**Table of mean nearest-neighbour distance, energy above the bulk and layer spacing for sheets that contain selenium**

For 12 sheets that contain selenium, the mean nearest-neighbour distance, energy above the bulk and layer spacing were calculated with LDA in CP2K 2026.2 and collected in the table below.

| crystal | form | mean nearest-neighbour distance (Å) | energy above the bulk (J/m²) | layer spacing (Å) |
|---|---|---|---|---|
| Bi3Se4 | 2 layers | 2.89 | 0.30 | 12.18 |
| ScSbTe2Se | 3 layers | 2.82 | 0.36 | 9.76 |
| BiSbTe2Se | 3 layers | 2.97 | 0.38 | 9.72 |
| ScSbTeSe2 | 2 layers | 2.77 | 0.40 | 9.54 |
| YBiSe2S | 3 layers | 2.75 | 0.41 | 9.28 |
| Ga2TeSe | 3 layers | 2.48 | 0.17 | 8.03 |
| Ga2SeS | 3 layers | 2.38 | 0.16 | 7.75 |
| CuSe | 4 layers | 2.39 | 0.31 | 6.39 |
| ZrSe2 | 5 layers | 2.66 | 0.26 | 6.02 |
| GeSeS | 2 layers | 2.45 | 0.23 | 5.79 |
| TiSeS | 4 layers | 2.42 | 0.31 | 5.72 |
| AlSe | 2 layers | 2.44 | 0.17 | 5.40 |

Crystals with a larger mean nearest-neighbour distance tended to have a larger layer spacing as well. Compared with Ga2SeS, GeSeS had a larger mean nearest-neighbour distance, 2.45 Å against 2.38 Å, but a smaller layer spacing, 5.79 Å against 7.75 Å, contrary to the tendency.